Table of effective electron mass and volume per atom for crystals of space group P4/nmm

Effective electron mass and volume per atom were calculated for 6 crystals of space group P4/nmm with r2SCAN in the unnamed plane-wave code and are collected below. The mean atomic mass needs no calculation and is given from the formula.

| crystal | mean atomic mass (u) | electron mass (mₑ) | volume per atom (Å³) |
|---|---|---|---|
| ScInN2 | 47 | 0.349 | 12.02 |
| YInN2 | 58 | 0.313 | 13.70 |
| BaCdBiF | 119 | 0.183 | 26.96 |
| CsSnP | 94 | 1.170 | 41.71 |
| CaCdPF | 51 | 0.261 | 18.44 |
| YCuSO | 50 | 0.361 | 15.14 |

Where the mean atomic mass is higher, the volume per atom is mostly larger too. Exception: YInN2 has the higher mean atomic mass (58 u vs 51 u for CaCdPF), but its volume per atom is smaller (13.70 Å³ vs 18.44 Å³). Range of volume per atom: from 12.02 Å³ for ScInN2 to 41.71 Å³ for CsSnP.